Calculated minimum direct gaps for crystals that contain tungsten

The table below lists the minimum direct gaps of 8 crystals that contain tungsten, calculated with PBE0@PBE in GPAW. The crystal structures had been relaxed beforehand with r2SCAN, a different method from the one used here. Unlike the other columns, the mean atomic mass is taken from the formula rather than from the calculations.

```
crystal           mean atomic mass (u)  minimum direct gap (eV)
WPb2O5 (C2/m)                       85                     5.07
ZnWPb2O6 (Fm-3m)                    76                     5.20
Ba3WO6 (R-3)                        69                     5.46
WO3 (P4/ncc)                        58                     3.37
WO3 (P4/nmm)                        58                     2.83
WTeO6 (P6/mmm)                      51                     2.57
WTeO6 (P2/m)                        51                     3.50
WMoO6 (Cmmm)                        47                     2.46
```

Where a crystal has a larger minimum direct gap than another, its mean atomic mass is in most cases higher as well. An exception is found for Ba3WO6 and WPb2O5: Ba3WO6 has the larger minimum direct gap of the two (5.46 eV against 5.07 eV), yet its mean atomic mass is lower (69 u against 85 u). This is also observed for WTeO6 (P2/m) and WO3 (P4/nmm). Here, WTeO6 (P2/m) is found to have the larger minimum direct gap of the two (3.50 eV, against 2.83 eV for WO3 (P4/nmm)), but a mean atomic mass of 51 u, which is lower than the 58 u of WO3 (P4/nmm). Of all entries, Ba3WO6 has the largest minimum direct gap, at 5.46 eV, while WMoO6 has the smallest minimum direct gap, at 2.46 eV.